The table lists mean nearest-neighbour distance, electron affinity, surface energy and ionisation energy for 11 films with (100) faces. All values were calculated with WC in SIESTA 5.4.2.

```json
[
  {"crystal": "Cs4PF(100)", "crystal structure": "Pmn2_1", "film": "5.7 Å", "mean nearest-neighbour distance (Å)": 2.842, "electron affinity (eV)": 0.416, "surface energy (J/m²)": 0.19, "ionisation energy (eV)": 0.481},
  {"crystal": "NaZnSb(100)", "crystal structure": "P4/nmm", "film": "6.6 Å", "mean nearest-neighbour distance (Å)": 2.810, "electron affinity (eV)": 3.213, "surface energy (J/m²)": 0.53, "ionisation energy (eV)": 3.321},
  {"crystal": "KAuS(100)", "crystal structure": "Cmcm", "film": "15.7 Å", "mean nearest-neighbour distance (Å)": 2.610, "electron affinity (eV)": 2.305, "surface energy (J/m²)": 0.28, "ionisation energy (eV)": 4.286},
  {"crystal": "Y2Si3N4O3(100)", "crystal structure": "P-42_1m", "film": "3.8 Å", "mean nearest-neighbour distance (Å)": 1.787, "electron affinity (eV)": 2.249, "surface energy (J/m²)": 1.95, "ionisation energy (eV)": 4.941},
  {"crystal": "GaIn2P3(100)", "crystal structure": "I-4m2", "film": "6.1 Å", "mean nearest-neighbour distance (Å)": 2.470, "electron affinity (eV)": 4.672, "surface energy (J/m²)": 0.79, "ionisation energy (eV)": 5.053},
  {"crystal": "In3As2N(100)", "crystal structure": "Imm2", "film": "8.0 Å", "mean nearest-neighbour distance (Å)": 2.314, "electron affinity (eV)": 4.260, "surface energy (J/m²)": 0.58, "ionisation energy (eV)": 5.091},
  {"crystal": "LiCuO2(100)", "crystal structure": "C2/m", "film": "10.0 Å", "mean nearest-neighbour distance (Å)": 1.902, "electron affinity (eV)": 5.827, "surface energy (J/m²)": 0.45, "ionisation energy (eV)": 5.954},
  {"crystal": "LaVO4(100)", "crystal structure": "I4_1/amd", "film": "7.5 Å", "mean nearest-neighbour distance (Å)": 1.827, "electron affinity (eV)": 3.810, "surface energy (J/m²)": 0.48, "ionisation energy (eV)": 6.930},
  {"crystal": "HfTiO4(100)", "crystal structure": "I-4m2", "film": "3.9 Å", "mean nearest-neighbour distance (Å)": 1.893, "electron affinity (eV)": 3.425, "surface energy (J/m²)": 0.78, "ionisation energy (eV)": 7.089},
  {"crystal": "TiO2(100)", "crystal structure": "rutile", "film": "9.3 Å", "mean nearest-neighbour distance (Å)": 1.851, "electron affinity (eV)": 5.215, "surface energy (J/m²)": 0.88, "ionisation energy (eV)": 7.574},
  {"crystal": "GeSnO4(100)", "crystal structure": "Cmmm", "film": "9.7 Å", "mean nearest-neighbour distance (Å)": 1.933, "electron affinity (eV)": 7.335, "surface energy (J/m²)": 1.24, "ionisation energy (eV)": 7.662}
]
```

- A higher ionisation energy mostly goes with a larger electron affinity.
- Compare HfTiO4(100) and GaIn2P3(100). For HfTiO4(100), the ionisation energy is 7.089 eV, for GaIn2P3(100) it is 5.053 eV. So the ionisation energy of HfTiO4(100) is higher. But the electron affinity of HfTiO4(100), 3.425 eV, is smaller than that of GaIn2P3(100), 4.672 eV.
- The electron affinity is largest for GeSnO4(100) (7.335 eV) and smallest for Cs4PF(100) (0.416 eV).